The table lists the density of states near the Fermi level, degree of spin polarisation near the Fermi level and net spin moment per atom of 17 crystals that contain nickel, calculated with WC in Quantum ESPRESSO. The geometries used here had been relaxed with PBEsol. The mean atomic mass is not a calculated result but follows from the formula.

```
crystal	DOS within 0.2 eV of the Fermi level (states/eV per atom)	degree of spin polarisation (%)	net moment per atom (μB)	mean atomic mass (u)
MnNi2Sb (Heusler)	0.552	10.64	1.0	73.5
Ni3Pd (Cmmm)	1.645	78.56	0.6	70.6
CoNiCu4 (R-3m)	1.216	55.98	0.3	62.0
CoNi3 (C2/m)	1.190	73.73	0.9	58.8
Fe6NiPt (P4/mmm)	0.921	59.28	2.1	73.6
Fe2NiPt (Cmmm)	0.615	41.10	1.6	91.4
Ni3Pt (R-3m)	1.566	77.15	0.6	92.8
Fe4CoNi3 (I4/mmm)	0.818	42.61	1.7	57.3
NiAg2Rh (P4/mmm)	1.305	50.37	0.3	94.3
Fe3NiN (Pm-3m)	1.000	53.89	1.6	48.0
MnFeCoNi5 (Pmm2)	0.774	21.33	1.3	57.9
FeNiPt (Imm2)	0.815	43.50	1.2	103.2
Co2NiCu2 (Immm)	0.930	60.93	0.7	60.7
Co2NiRh (P4/mmm)	1.305	52.07	1.2	69.9
NiPt (P4/mmm)	1.471	51.04	0.5	126.9
CoNi2Cu2 (R-3m)	0.951	64.09	0.5	60.7
FeCoNi (Imm2)	1.084	70.64	1.6	57.8
```

Crystals with a higher degree of spin polarisation near the Fermi level tend to have a higher density of states near the Fermi level, though not in every case. One exception is Co2NiCu2. It has a higher degree of spin polarisation near the Fermi level than NiAg2Rh, 60.93 % against 50.37 %, but a lower density of states near the Fermi level, 0.930 states/eV per atom against 1.305 states/eV per atom.

For the 7 crystals that contain iron, the mean density of states near the Fermi level comes to 0.861 states/eV per atom. For the others it comes to 1.213 states/eV per atom. At 1.645 states/eV per atom, the density of states near the Fermi level of Ni3Pd is the highest in the table. That of MnNi2Sb, at 0.552 states/eV per atom, is the lowest.